# Computed Fermi velocity and density of states near the Fermi level across crystals of the CdI2 type

What follows is a table of Fermi velocity and density of states near the Fermi level for 10 crystals of the CdI2 type, computed with LDA (VWN) in FLEUR. Before these runs, all structures were relaxed with PBE+D3(BJ). The column for mean atomic mass doesn't depend on the calculations at all, only on the formula.

```
crystal  mean Fermi velocity (×10⁵ m/s)  mean atomic mass (u)  DOS within 0.2 eV of the Fermi level (states/eV per atom)
IrTe2                             5.999                 149.1                                                      0.577
TiTe2                             4.494                 101.0                                                      0.487
PdS2                              4.329                  56.8                                                      0.340
HfTe2                             5.219                 144.6                                                      0.309
VTe2                              2.878                 102.0                                                      0.902
MoS2                              3.849                  53.4                                                      0.422
TaSe2                             5.719                 113.0                                                      0.488
PtTe2                             5.934                 150.1                                                      0.422
ZrTe2                             5.349                 115.5                                                      0.346
SiTe2                             5.565                  94.4                                                      0.488
```

For VTe2 the Fermi velocity is 2.878 ×10⁵ m/s, the lowest in the set, whereas IrTe2 reaches 5.999 ×10⁵ m/s, the highest. By and large, the Fermi velocity is higher for crystals whose mean atomic mass is higher. Against the tendency, HfTe2 and TaSe2 stand the other way round in Fermi velocity: HfTe2 has the higher mean atomic mass (144.6 u vs. 113.0 u), but a Fermi velocity of 5.219 ×10⁵ m/s, which is lower than 5.719 ×10⁵ m/s. The same thing happens with VTe2 and PdS2. Although VTe2 has a higher mean atomic mass (102.0 u vs. 56.8 u), its Fermi velocity is lower, with 2.878 ×10⁵ m/s for VTe2 against 4.329 ×10⁵ m/s for PdS2. No consistent rise or fall of Fermi velocity appears down the group: TiTe2 4.494 ×10⁵ m/s, ZrTe2 5.349 ×10⁵ m/s, HfTe2 5.219 ×10⁵ m/s.